## Films that contain magnesium: minimum direct gap, surface energy, mean nearest-neighbour distance and electron affinity

Below are minimum direct gap, surface energy, mean nearest-neighbour distance and electron affinity of 13 films that contain magnesium, all computed with r2SCAN in the unnamed code.

| crystal | crystal structure | film | minimum direct gap (eV) | surface energy (J/m²) | mean nearest-neighbour distance (Å) | electron affinity (eV) |
|---|---|---|---|---|---|---|
| MgSiO3(001) | C2/m | 11.1 Å | 3.40 | 1.7 | 1.687 | 2.9 |
| Mg2SbN3(100) | Cmc2_1 | 15.4 Å | 1.99 | 1.4 | 1.997 | 3.1 |
| MgZn3O4(010) | Cm | 6.5 Å | 2.27 | 1.2 | 1.900 | 3.7 |
| MgBi2O6(100) | P4_2/mnm | 7.3 Å | 1.18 | 1.1 | 2.041 | 7.0 |
| MgHfIn2O6(11-20) | P-3m1 | 5.2 Å | 2.24 | 1.1 | 2.048 | 3.5 |
| Mg2ZnSi3N6(010) | Cm | 13.8 Å | 1.57 | 1.1 | 1.764 | 3.0 |
| Mg2ZnCdO4(010) | Amm2 | 16.0 Å | 1.48 | 1.0 | 1.966 | 4.5 |
| BaMg2As2(11-20) | P-3m1 | 13.4 Å | 1.75 | 0.7 | 2.777 | 2.5 |
| Mg2ZnCd2S5(100) | Imm2 | 8.0 Å | 2.73 | 0.5 | 2.392 | 3.6 |
| MgCdSeS(11-20) | P3m1 | 4.2 Å | 3.26 | 0.4 | 2.430 | 3.4 |
| MgZnSeS(11-20) | P3m1 | 8.1 Å | 3.22 | 0.4 | 2.361 | 3.2 |
| MgTe(001) | rock salt | 14.9 Å | 1.45 | 0.3 | 2.910 | 4.2 |
| Na4MgTe2Cl2(100) | I4/mmm | 5.9 Å | 2.84 | 0.1 | 2.746 | 2.2 |

A higher surface energy tends to go with a smaller mean nearest-neighbour distance. Mg2SbN3(100) and Mg2ZnSi3N6(010) break the pattern. The surface energy of Mg2SbN3(100) is higher (1.4 J/m² against 1.1 J/m²), but its mean nearest-neighbour distance is larger (1.997 Å against 1.764 Å).